Silver-doped crystals, calculated distance to the site's neighbours and change in volume per atom

This table holds calculated values of the distance to the site's neighbours and change in volume per atom for 8 silver-doped crystals. All calculations used MACE-MPA-0 and were run in MACE.

```
crystal  crystal structure                      defect  mean distance to neighbours (Å)  change in volume (%)
Rh3W              P6_3/mmc  Ag-doped, cell of 24 atoms                           2.7640                   0.7
SiC                 P6_3mc  Ag-doped, cell of 32 atoms                           2.1216                   2.4
YPtBi         half-Heusler  Ag-doped, cell of 24 atoms                           2.9188                  -0.7
LiAl2Pd            Heusler  Ag-doped, cell of 32 atoms                           2.7041                   1.3
ZnS               wurtzite  Ag-doped, cell of 36 atoms                           2.5092                   1.6
HfPdSi                Pnma  Ag-doped, cell of 24 atoms                           2.8629                   0.6
Y3Pd4                  R-3  Ag-doped, cell of 28 atoms                           3.0386                   0.5
MnAl2O4             spinel  Ag-doped, cell of 56 atoms                           2.1735                   1.0
```

As a rule, the change in volume per atom tends to be smaller where the distance to the site's neighbours is larger. An example that does not fit is Ag-doped LiAl2Pd, whose distance to the site's neighbours (2.7041 Å) is larger than that of Ag-doped MnAl2O4 (2.1735 Å), although its change in volume per atom (1.3 %) is larger than that of Ag-doped MnAl2O4 (1.0 %).